# Computed band gap and ionisation energy of films that contain niobium

For 9 films that contain niobium, the table reports band gap and ionisation energy. All entries come from r2SCAN calculations run in VASP.

```
crystal,crystal structure,film,band gap (eV),ionisation energy (eV)
NbN(110),I4_1md,17.5 Å,0.396,2.9
NaNbO3(11-20),R3c,8.2 Å,3.314,7.5
TaNbO5(010),P2_1/m,3.8 Å,3.187,7.1
HfNbO4(100),P-42_1m,9.6 Å,0.555,4.4
NbNiO4(001),P2/c,5.0 Å,0.525,7.1
YNbO4(010),Imm2,13.2 Å,4.214,6.9
Ba2YNbO6(110),Fm-3m,6.0 Å,2.747,5.2
NbSi3C4(11-20),R3m,6.3 Å,0.449,4.6
NbVBi2O8(100),I-4m2,7.4 Å,3.426,7.5
```

YNbO4(010) has the largest band gap in the table, at 4.214 eV, and NbN(110) the smallest, at 0.396 eV. In general, a larger band gap goes with a higher ionisation energy in this table. For YNbO4(010) (band gap 4.214 eV, ionisation energy 6.9 eV) and NaNbO3(11-20) (band gap 3.314 eV, ionisation energy 7.5 eV), the tendency fails: the larger band gap belongs to YNbO4(010), yet its ionisation energy is lower.